The following table summarizes the minimum direct gap and effective electron mass of 10 crystals that contain hafnium, as calculated with VASP 6.6.1 at the SCAN level. All calculations were performed on geometries previously relaxed with PBEsol. The mean atomic mass in the table is not a result of the calculations but follows directly from the chemical formula.

```
crystal              minimum direct gap (eV)  electron mass (mₑ)  mean atomic mass (u)
SrHfCO (P3m1)                          1.978                 0.4                  73.5
Ba3HfTi2O9 (P4/mmm)                    2.295                 0.7                  55.3
Sr2HfTiO6 (Pmm2)                       3.176                 1.6                  49.8
HfTi3O8 (Pm)                           3.651                 1.7                  37.5
HfSnPb2O6 (P4mm)                       3.005                 0.3                  80.8
CaHf2PbO6 (P4/mmm)                     3.374                 0.7                  70.0
Hf2GeSnO8 (Cmmm)                       2.539                 0.4                  56.4
HfSn3O8 (P2)                           2.906                 0.3                  55.2
HfTiPb2O6 (R3m)                        3.131                 1.3                  73.7
HfO2 (P2_1/c)                          4.569                 1.3                  70.2
```

For the 3 crystals that contain tin, the effective electron mass averages 0.3 mₑ, against 1.1 mₑ for all other entries. In most cases, the effective electron mass is larger where the minimum direct gap is larger. Contrary to this tendency, HfSnPb2O6 has a larger minimum direct gap than Ba3HfTi2O9 (3.005 eV against 2.295 eV), while its effective electron mass is smaller (0.3 mₑ against 0.7 mₑ). Another deviation is observed for CaHf2PbO6, whose minimum direct gap is larger than that of HfTiPb2O6 (3.374 eV versus 3.131 eV). Nevertheless, the effective electron mass obtained for CaHf2PbO6, 0.7 mₑ, is smaller than the 1.3 mₑ found for HfTiPb2O6.